For 9 point defects in crystals that contain gallium, the change in volume per atom and distance to the site's neighbours were obtained from PET-OMAD-S calculations in UPET 0.3.1 and are collected in the following table.

```
crystal   crystal structure                                         defect  change in volume (%)  mean distance to neighbours (Å)
Ga6P5N                   Cm                     Cd-doped, cell of 36 atoms                  1.09                           2.2994
AlGaO3                  R-3                                       12.5% Si                 -1.21                           1.8430
Ga2AsP                P-4m2  25% Si, +1% biaxial strain in the (001) plane                 -1.44                           2.3356
AlGaAsP                Pmm2                                         25% Zn                 -0.46                           2.3843
Ga4P3N                   Cm                                        16.7% C                 -6.34                           2.0089
Ga3Sb2As               P3m1                                       12.5% Ge                 -1.83                           2.4312
Al2GaSb3               Imm2                     Sn-doped, cell of 30 atoms                  0.27                           2.6199
GaInBi2                R-3m                     Zn-doped, cell of 28 atoms                 -1.46                           2.9099
Ga2SbAs               P-4m2                                       12.5% Sn                  0.11                           2.5751
```

For the crystals in the table, the distance to the site's neighbours gives no clear indication of the change in volume per atom. Among the crystals considered, Zn-doped GaInBi2 has the largest distance to the site's neighbours, at 2.9099 Å, while the smallest distance to the site's neighbours, 1.8430 Å, is obtained for AlGaO3 with 12.5% Si.